### Results for crystals that contain niobium: densities of states near the Fermi level

For 10 crystals that contain niobium, the densities of states near the Fermi level were calculated with vdW-DF using SIESTA 5.4.2. The results are tabulated below. All structures were taken from prior relaxations with r2SCAN. Unlike the other columns, the mean atomic mass came from the formula rather than from the calculations.

```
crystal,structure,DOS within 0.2 eV of the Fermi level (states/eV per atom),mean atomic mass (u)
HfTaNbC3,P3m1,0.28,81.4
Zr3NbC2N2,R-3m,0.32,52.3
TiTaNbC3,P3m1,0.33,59.6
Ti3Nb3C4,P-3m1,0.48,47.0
TaNbMoC3,P3m1,0.49,67.6
Nb5S4,I4/m,0.55,65.9
Nb5Se4,I4/m,0.55,86.7
Nb5Te4,I4/m,0.63,108.3
NbIr2Mo5,P-4m2,1.18,119.6
Ta6Nb,R-3,1.39,168.4
```

The density of states near the Fermi level was highest for Ta6Nb, with 1.39 states/eV per atom, and lowest for HfTaNbC3, with 0.28 states/eV per atom. A higher density of states near the Fermi level tended to go with a higher mean atomic mass.

Against this, Ti3Nb3C4 had a higher density of states near the Fermi level than HfTaNbC3 (0.48 states/eV per atom and 0.28 states/eV per atom), while its mean atomic mass was lower (47.0 u and 81.4 u). The 5 crystals that contain carbon had a mean density of states near the Fermi level of 0.38 states/eV per atom. The others had a mean of 0.86 states/eV per atom.